### Calculated distance to the site's neighbours and maximum gap near the Fermi level for point defects in crystals that contain germanium

Using CP2K 2026.2 with LDA, we obtained the distance to the site's neighbours and maximum gap near the Fermi level of 9 point defects in crystals that contain germanium, listed in the table below.

| crystal | crystal structure | defect | mean distance to neighbours (Å) | max. gap near the Fermi level (eV) |
|---|---|---|---|---|
| GeBi2Sb2Te7 | P3m1 | 16.7% Pb | 3.145 | 0.2 |
| Si9Ge | R3m | Bi-doped, cell of 40 atoms | 2.594 | 0.2 |
| Si3Ge7 | R3m | As-doped, cell of 30 atoms | 2.477 | 0.3 |
| Mg2Ge | antifluorite | Sn-doped, cell of 24 atoms | 2.825 | 0.3 |
| GeBi4Te7 | P-3m1 | S-doped, cell of 36 atoms | 2.770 | 0.3 |
| SiGe | wurtzite | Al-doped, cell of 36 atoms | 2.415 | 0.3 |
| Si3Ge | P2/m | P-doped, cell of 32 atoms | 2.342 | 0.4 |
| SiGeO4 | Cmmm | Al-doped, cell of 24 atoms | 1.862 | 3.5 |
| Si3GeO8 | P2/m | 8.33% B | 1.906 | 4.0 |

Of all entries, GeBi2Sb2Te7 with 16.7% Pb has the largest distance to the site's neighbours, 3.145 Å, and Al-doped SiGeO4 the smallest, 1.862 Å. The distance to the site's neighbours and the maximum gap near the Fermi level tend to move in opposite directions. Where the distance to the site's neighbours is larger, the maximum gap near the Fermi level is mostly smaller. Sn-doped Mg2Ge and Bi-doped Si9Ge go against this tendency. Sn-doped Mg2Ge has the larger distance to the site's neighbours (2.825 Å against 2.594 Å), yet its maximum gap near the Fermi level, 0.3 eV, is larger than that of Bi-doped Si9Ge, 0.2 eV. Among the 6 crystals that contain silicon, the distance to the site's neighbours averages 2.266 Å. Outside this group the average is 2.913 Å.